Calculated Poisson's ratio and elastic constant C44 of crystals that contain platinum

This table holds 12 crystals that contain platinum. The Poisson's ratio and elastic constant C44 shown for each were calculated with r2SCAN+rVV10 in VASP.

```
crystal     structure  Poisson's ratio  C44 (GPa)
PtS2        CdI2 type            0.215       25.0
PtSnSe2S2        P3m1            0.248       11.9
PtSnS4           P3m1            0.246       10.7
PtS2           P6_3mc            0.251       15.1
PtTe2       CdI2 type            0.246       30.0
PtSe2       CdI2 type            0.227       24.7
InPt3      Cu3Au type            0.353       94.5
MnPt3      Cu3Au type            0.314      126.9
Nb3Pt           Pm-3n            0.321       66.1
ScPt3      Cu3Au type            0.299      128.7
PtTeSe           P3m1            0.253       31.0
CdPt3      Cu3Au type            0.374       81.9
```

No crystal in the table has an elastic constant C44 above that of ScPt3 (128.7 GPa) or below that of PtSnS4 (10.7 GPa). A higher Poisson's ratio tends to come with a higher elastic constant C44 here, although the pattern is not strict. Among the exceptions I count PtSnSe2S2 and PtS2 (CdI2 type). Here the crystal with the higher Poisson's ratio, PtSnSe2S2 (0.248 against 0.215), has the lower elastic constant C44 (11.9 GPa against 25.0 GPa).